The table gives maximum gap near the Fermi level, defect formation energy and maximum shift of a host atom for 10 point defects in crystals that contain titanium, calculated with PBEsol in VASP.

```
crystal     crystal structure                                               defect  max. gap near the Fermi level (eV)  defect formation energy (eV)  max. shift of a host atom (Å)
TiGeO4                   Cmmm                    Li interstitial, cell of 25 atoms                                 1.6                         −1.17                          0.166
SrTiO3       cubic perovskite                  Ti-on-Sr antisite, cell of 40 atoms                                 1.7                          4.99                          0.056
Mg2Ti3O8               P6_3mc  O vacancy (next to 1 Mg and 3 Ti), cell of 25 atoms                                 1.8                          6.28                          0.142
Li8TiO6                P6_3cm  O vacancy (next to 6 Li and 1 Ti), cell of 29 atoms                                 1.9                          6.28                          0.138
BaSrTiO4                 I4mm                  Ba-on-Sr antisite, cell of 35 atoms                                 1.9                          0.31                          0.077
Zr2HfTiO8                 I-4                    Ti interstitial, cell of 25 atoms                                 2.2                          1.02                          0.222
ZrHf2TiO8               P-42m                    Ti interstitial, cell of 25 atoms                                 2.3                          1.36                          0.118
Ba3ZrTi2O9               Amm2                  Zr-on-Ti antisite, cell of 30 atoms                                 2.4                         −0.72                          0.134
HfTiO4                     Pc                     H interstitial, cell of 25 atoms                                 2.8                          0.96                          0.274
Mg2TiSiO6                  R3                  Mg-on-Ti antisite, cell of 40 atoms                                 3.3                          6.47                          0.108
```

Defect formation energy and maximum gap near the Fermi level show no clear relation in this table. The Mg-on-Ti antisite in Mg2TiSiO6 has the largest maximum gap near the Fermi level in the table, 3.3 eV. The smallest belongs to the Li interstitial in TiGeO4, with 1.6 eV.

The defects carry no charge, and their energies assume exchange of atoms with the pure elements.